For 13 point defects in crystals that contain germanium the table gives density of states near the Fermi level and change in volume per atom, each value calculated at the PBE level with CP2K.

```
crystal     crystal structure                                            defect  DOS within 0.4 eV of the Fermi level (states/eV per atom)  change in volume (%)
Ge                    diamond                         P-doped, cell of 32 atoms                                                      0.126                   0.2
NiPt3SiGe3                 Pm                                          16.7% Pd                                                      0.319                  -0.1
ZnGeSb2                 P-4m2                        In-doped, cell of 32 atoms                                                      0.427                   1.4
Si3Ge5Sn3C               P3m1                        Sb-doped, cell of 36 atoms                                                      0.167                   1.9
Si2GeC                 Pmn2_1                                             25% P                                                      0.107                   8.5
Ru5Si4Ge                 R-3m                                          8.33% Al                                                      0.192                   0.1
SiGe2Sn                  P3m1  5.56% As, +2% biaxial strain in the (0001) plane                                                      0.162                   0.2
CaPd2Ge2               I4/mmm                                            25% Ga                                                      0.516                  -0.2
Si5Ge6Pb                 P3m1                                            20% Ga                                                      0.160                   1.2
Mo4Si3Ge5                  Pm                                            20% As                                                      0.234                   0.3
Si2Ge3Sn                 P3m1                        Bi-doped, cell of 24 atoms                                                      0.162                   1.6
Ge5Sn3                     Pm                                          8.33% Ga                                                      0.123                  -1.5
Ge3C                    P-4m2                                          4.17% Ga                                                      0.108                  -0.1
```

If you run down the column, Si2GeC with 25% P has the largest change in volume per atom at 8.5 %, and Ge5Sn3 with 8.33% Ga has the smallest at -1.5 %. As far as this table goes, the density of states near the Fermi level and the change in volume per atom have no clear connection.